**Computed density, basal-plane phonon-limited resistivity at 300 K, electron–phonon coupling constant and electron mean free path at 300 K of selected crystals of space group P-62m that contain copper**

Calculations with r2SCAN in the unnamed plane-wave code provide the density, basal-plane phonon-limited resistivity at 300 K, electron–phonon coupling constant and electron mean free path at 300 K of the 7 crystals of space group P-62m that contain copper compiled below.

| crystal | density (g/cm³) | basal-plane phonon-limited resistivity at 300 K (μΩ cm) | electron–phonon coupling λ | electron mean free path at 300 K (nm) |
|---|---|---|---|---|
| Cu2Ge | 8.41 | 17.1 | 0.494 | 8 |
| Zr3Al3Cu2Rh | 6.42 | 76.7 | 0.453 | 3 |
| Cu2Si | 7.13 | 15.6 | 0.334 | 11 |
| Zr3Al3NiCu2 | 6.13 | 122.5 | 0.277 | 5 |
| Zr3Al3Cu2Pt | 7.38 | 74.4 | 0.260 | 6 |
| Zr3Al3Cu2Pd | 6.42 | 70.4 | 0.252 | 6 |
| AlCu5 | 8.05 | 3.9 | 0.204 | 24 |

The lowest density in the table is that of Zr3Al3NiCu2 (6.13 g/cm³), and the highest density is that of Cu2Ge (8.41 g/cm³). Across the table, basal-plane phonon-limited resistivity at 300 K and density tend to run in opposite directions: crystals with a higher basal-plane phonon-limited resistivity at 300 K mostly have a lower density. Comparing Cu2Ge with Cu2Si gives a counterexample. The basal-plane phonon-limited resistivity at 300 K of Cu2Ge (17.1 μΩ cm) exceeds that of Cu2Si (15.6 μΩ cm), while the density of Cu2Ge (8.41 g/cm³) is higher than that of Cu2Si (7.13 g/cm³). For the 4 crystals that contain zirconium, the density averages 6.59 g/cm³. The other crystals average 7.86 g/cm³.